Crystals with the rock-salt structure compared by lattice parameter a, minimum direct gap and density

Here we turn to 13 crystals with the rock-salt structure. Their lattice parameter a, minimum direct gap and density, as calculated with PBE in the unnamed plane-wave code, are listed in the table that follows.

| crystal | a (Å) | minimum direct gap (eV) | density (g/cm³) |
|---|---|---|---|
| LiH | 4.01 | 2.98 | 0.82 |
| LiCl | 5.15 | 6.26 | 2.06 |
| CaS | 5.71 | 3.18 | 2.57 |
| NaBr | 6.04 | 4.07 | 3.11 |
| LiBr | 5.51 | 4.91 | 3.45 |
| MgO | 4.25 | 4.46 | 3.48 |
| MgSe | 5.51 | 2.40 | 4.10 |
| SrO | 5.20 | 3.42 | 4.91 |
| AgCl | 5.61 | 2.88 | 5.39 |
| AgBr | 5.84 | 2.44 | 6.26 |
| PbS | 6.01 | 0.49 | 7.32 |
| PbTe | 6.57 | 0.83 | 7.85 |
| PbSe | 6.22 | 0.43 | 7.91 |

In most cases, a crystal with a larger minimum direct gap has a lower density, though this should be read as a tendency rather than a strict rule. Looking closely, LiBr and LiH do not fit the pattern. The minimum direct gap is 4.91 eV for LiBr and 2.98 eV for LiH, while the density is 3.45 g/cm³ for LiBr and 0.82 g/cm³ for LiH, so the density of LiBr is higher. Along PbS 0.49 eV, PbSe 0.43 eV, PbTe 0.83 eV, where only one element changes and it descends its group, the minimum direct gap shows no consistent rise or fall. The minimum direct gap ranges from 0.43 eV for PbSe up to 6.26 eV for LiCl.

The volumes obtained with PBE generally lie slightly above the measured values, and the densities therefore slightly below.